**Maximum gap near the Fermi level and distance to the site's neighbours for a set of point defects in crystals that contain indium**

This table holds the maximum gap near the Fermi level and distance to the site's neighbours that I calculated for 10 point defects in crystals that contain indium. The calculations were done with r2SCAN in VASP 6.6.1.

| crystal | crystal structure | defect | max. gap near the Fermi level (eV) | mean distance to neighbours (Å) |
|---|---|---|---|---|
| In5As2P3 | Cm | 16.7% Si | 0.6 | 2.57 |
| Al3Ga2InSb6 | P3m1 | Mg-doped, cell of 36 atoms | 0.4 | 2.78 |
| InCuSe2 | I-42d | Sc-doped, cell of 32 atoms | 0.3 | 2.59 |
| InSb | zinc blende | Y-doped, cell of 32 atoms | 0.3 | 2.98 |
| InAs | zinc blende | Mo-doped, cell of 32 atoms | 0.6 | 2.45 |
| Al5InAs6 | Cm | Sn-doped, cell of 24 atoms | 1.0 | 2.66 |
| AlInSbP | R3m | Sn-doped, cell of 28 atoms | 0.3 | 2.66 |
| ScInO3 | R-3 | 25% Sn | 2.9 | 2.20 |
| YSc2InN4 | P2/m | 6.25% O | 1.4 | 2.37 |
| AlIn2Sb3 | I-4m2 | S-doped, cell of 30 atoms | 0.5 | 2.69 |

The maximum gap near the Fermi level and the distance to the site's neighbours tend to move in opposite directions: a larger maximum gap near the Fermi level usually comes with a smaller distance to the site's neighbours. An exception is S-doped AlIn2Sb3: its maximum gap near the Fermi level (0.5 eV) is larger than that of Sc-doped InCuSe2 (0.3 eV), yet its distance to the site's neighbours (2.69 Å) is larger than that of Sc-doped InCuSe2 (2.59 Å). I record a further deviation for Mg-doped Al3Ga2InSb6 relative to Sn-doped AlInSbP: the maximum gap near the Fermi level of Mg-doped Al3Ga2InSb6 (0.4 eV) is larger than that of Sn-doped AlInSbP (0.3 eV), whereas the distance to the site's neighbours of Mg-doped Al3Ga2InSb6 (2.78 Å) is larger than that of Sn-doped AlInSbP (2.66 Å).